Using VASP 6.6.1 with PBE, the maximum atomic spin moment and work function were calculated for each of 6 single layers that contain chlorine, and the table records the results.

| crystal | max. spin moment of an atom (μB) | work function (eV) |
|---|---|---|
| IrRuCl6 | 0.7 | 5.9 |
| FeCl2 | 3.5 | 5.5 |
| V3CrCl4O4 | 2.9 | 5.4 |
| VClO | 1.9 | 5.3 |
| TiCl3 | 0.8 | 5.2 |
| CoICl | 2.3 | 5.0 |

In this set, the work function ranged from 5.0 eV for CoICl to 5.9 eV for IrRuCl6. Comparing the columns for maximum atomic spin moment and work function revealed no clear tendency in either direction.